### Table of calculated maximum shift of a host atom and density of states near the Fermi level: tin vacancies

Calculations with PBEsol in VASP were carried out for 7 tin vacancies. The resulting maximum shift of a host atom and density of states near the Fermi level are summarized in the table.

| crystal | crystal structure | defect | max. shift of a host atom (Å) | DOS within 0.4 eV of the Fermi level (states/eV per atom) |
|---|---|---|---|---|
| Fe3Sn | P6_3/mmc | Sn vacancy, cell of 23 atoms | 0.09 | 0.8 |
| CdSnTeSe | R3m | Sn vacancy, cell of 27 atoms | 0.13 | 0.3 |
| InAg2Sn | P4/mmm | Sn vacancy, cell of 31 atoms | 0.30 | 0.3 |
| AuSn2 | fluorite | Sn vacancy, cell of 23 atoms | 0.16 | 0.4 |
| Sc2Ni2Sn | P4/mbm | Sn vacancy, cell of 29 atoms | 0.13 | 0.7 |
| Si3Sn | C2/m | Sn vacancy, cell of 31 atoms | 0.93 | 0.2 |
| MgCu4Sn | F-43m | Sn vacancy, cell of 23 atoms | 0.30 | 0.3 |

The maximum shift of a host atom is largest for the Sn vacancy in Si3Sn (0.93 Å) and smallest for the Sn vacancy in Fe3Sn (0.09 Å). Crystals with a higher density of states near the Fermi level tend to have a smaller maximum shift of a host atom. The tendency does not hold for the Sn vacancy in AuSn2 and the Sn vacancy in CdSnTeSe. With a density of states near the Fermi level of 0.4 states/eV per atom, the Sn vacancy in AuSn2 exceeds the Sn vacancy in CdSnTeSe (0.3 states/eV per atom), but its maximum shift of a host atom, 0.16 Å, is larger than that of the Sn vacancy in CdSnTeSe, 0.13 Å.